Computed minimum direct gaps for crystals of three elements

With r2SCAN in GPAW, the minimum direct gaps were calculated for 11 crystals of three elements. The table collects the results. For the crystal structures, a prior relaxation with PBEsol was used. No calculation is needed for the mean atomic mass, which follows from the formula alone.

| crystal | structure | mean atomic mass (u) | minimum direct gap (eV) |
|---|---|---|---|
| SiPbO4 | Cmmm | 50 | 0.6 |
| Al3PN2 | I-4m2 | 23 | 1.1 |
| TiPN3 | Amm2 | 24 | 0.9 |
| Si4SnC5 | P3m1 | 29 | 2.9 |
| NaBiS2 | I4_1/amd | 74 | 1.1 |
| Cs2HfCl6 | Fm-3m | 73 | 4.6 |
| VOsSb | half-Heusler | 121 | 1.3 |
| RbNbO3 | P4mm | 45 | 3.1 |
| NaAlSi | half-Heusler | 26 | 1.7 |
| CsBr2Cl | P4/mmm | 82 | 2.1 |
| Cd4Se3S | Pm | 90 | 1.2 |

Of all entries, Cs2HfCl6 has the largest minimum direct gap (4.6 eV) and SiPbO4 the smallest (0.6 eV). As far as this table goes, minimum direct gap does not follow mean atomic mass in any clear way. Similar mean atomic mass (74 u for NaBiS2, 73 u for Cs2HfCl6) goes here with a clearly different minimum direct gap (1.1 eV and 4.6 eV).